**Crystals that contain tungsten: formation energy and density**

Listed are 10 crystals that contain tungsten. For each, formation energy and density were calculated with LAK, using VASP 6.6.1.

| crystal | formation energy (eV/atom) | density (g/cm³) |
|---|---|---|
| WSiGe (I4mm) | 0.033 | 10.934 |
| W3Mo (Fm-3m) | −0.006 | 16.593 |
| WMoSi2Ge2 (Cmmm) | −0.068 | 9.205 |
| W3MoN4 (P-6m2) | −0.102 | 13.937 |
| NbAl10W (P312) | −0.218 | 4.836 |
| HfTiWSi6 (P2) | −0.304 | 7.338 |
| V2WP3 (P-62c) | −0.659 | 7.505 |
| WMoO6 (Fm-3m) | −2.210 | 5.611 |
| WO3 (ReO3 type) | −2.368 | 6.927 |
| Na2WO4 (spinel) | −2.444 | 5.239 |

Density: maximum 16.593 g/cm³ for W3Mo, minimum 4.836 g/cm³ for NbAl10W. A higher formation energy mostly goes with a higher density. NbAl10W departs from the tendency relative to WO3: formation energy −0.218 eV/atom against −2.368 eV/atom, density 4.836 g/cm³ against 6.927 g/cm³. Its density is thus lower although its formation energy is higher. The 4 crystals that contain molybdenum have a mean density of 11.336 g/cm³. For the others, the mean is 7.130 g/cm³.